This table gathers 7 crystals of four elements and gives the band gap and mean nearest-neighbour distance of each, as AM05 predicts them in SIESTA 5.4.2. Measured band gaps are usually larger than those that AM05 predicts. These calculations do not show whether all of these crystals can actually be made, and some of them exist only on paper.

```
crystal            band gap (eV)  mean nearest-neighbour distance (Å)
NbV2WGe8 (Pmmm)              0.0                               2.6646
KNaTiO3 (C2/c)               3.7                               2.0757
YZrHfTi (Cm)                 0.0                               2.9952
Mg2InAgS4 (I-42m)            1.8                               2.4821
PdPtTe2Se2 (P2/m)            0.0                               2.5918
Zr2InCoAu (Cmmm)             0.0                               2.6624
Zr2InNiAu (Cmmm)             0.0                               2.6703
```

The table shows an opposing tendency: a larger mean nearest-neighbour distance usually goes with a smaller band gap.